Table of band gap, volume per atom and minimum optical phonon frequency for crystals that contain zirconium

The table below lists 15 crystals that contain zirconium with their band gap, volume per atom and minimum optical phonon frequency, all calculated with LDA in the unnamed plane-wave code.

| crystal | structure | band gap (eV) | volume per atom (Å³) | min. optical phonon at Γ (cm⁻¹) |
|---|---|---|---|---|
| Ba2ZrTiO6 | P4mm | 2.43 | 13.32 | 91.11 |
| CaZrF6 | Fm-3m | 7.10 | 18.49 | 18.57 |
| Zr3HfS8 | P-4m2 | 0.67 | 19.52 | -59.68 |
| Zr2CN | P4/mmm | 0.00 | 12.04 | 219.80 |
| ZrNb3O8 | Cmmm | 0.00 | 11.72 | -84.10 |
| BaZrS3 | P6_3/mmc | 0.00 | 23.47 | -28.89 |
| BaZrO3 | cubic perovskite | 3.20 | 14.27 | 91.14 |
| ZrTi2Pb3O9 | Cm | 2.06 | 12.68 | 37.51 |
| ZrTi2VSi4 | Pmmm | 0.00 | 14.24 | 64.26 |
| NaLaZr2O6 | Cm | 3.34 | 13.53 | -83.27 |
| ZrHfC | Pmn2_1 | 0.00 | 15.99 | 43.64 |
| ZrHfAs3Se | P4mm | 0.00 | 18.35 | 94.84 |
| ZrHfS4 | P-4m2 | 0.57 | 19.45 | -60.54 |
| ZrO2 | I4_1/amd | 3.91 | 13.90 | 121.19 |
| BaSrZr2O6 | R3m | 3.33 | 14.04 | -153.35 |

The highest minimum optical phonon frequency in the table belongs to Zr2CN (219.80 cm⁻¹). The lowest minimum optical phonon frequency belongs to BaSrZr2O6 (-153.35 cm⁻¹). For this set of crystals, the minimum optical phonon frequency and the volume per atom vary without any clear link between them. The mean minimum optical phonon frequency is -49.70 cm⁻¹ among the 3 crystals that contain sulfur and 38.45 cm⁻¹ among the rest.

When reading the phonon table, keep in mind that a negative frequency is the usual way of writing an imaginary one. An imaginary frequency indicates that the structure, in this form, is not stable.